**Results for crystals that contain lithium: density of states near the Fermi level and Fermi velocity**

We calculate the density of states near the Fermi level and Fermi velocity of 8 crystals that contain lithium with PBEsol, using CP2K, and collect the results in the table below. We take the crystal structures as relaxed with r2SCAN and do not relax them again.

```
crystal	DOS within 0.2 eV of the Fermi level (states/eV per atom)	mean Fermi velocity (×10⁵ m/s)
LiNiO2 (R-3m)	0.586	1.70
LiScAuSn (F-43m)	0.548	4.14
LiNi2Sn (Heusler)	0.632	5.16
LiPd2Ge (Heusler)	0.458	7.00
LiCu3 (I4/mmm)	0.298	8.76
LiZnAuSn (F-43m)	0.243	10.48
LiAg3 (I4/mmm)	0.291	10.82
LiAu3 (I4/mmm)	0.224	10.91
```

Crystals with a higher Fermi velocity mostly have a lower density of states near the Fermi level. LiNi2Sn departs from this tendency. Its Fermi velocity is higher than that of LiNiO2 (5.16 ×10⁵ m/s against 1.70 ×10⁵ m/s), but its density of states near the Fermi level is higher (0.632 states/eV per atom against 0.586 states/eV per atom).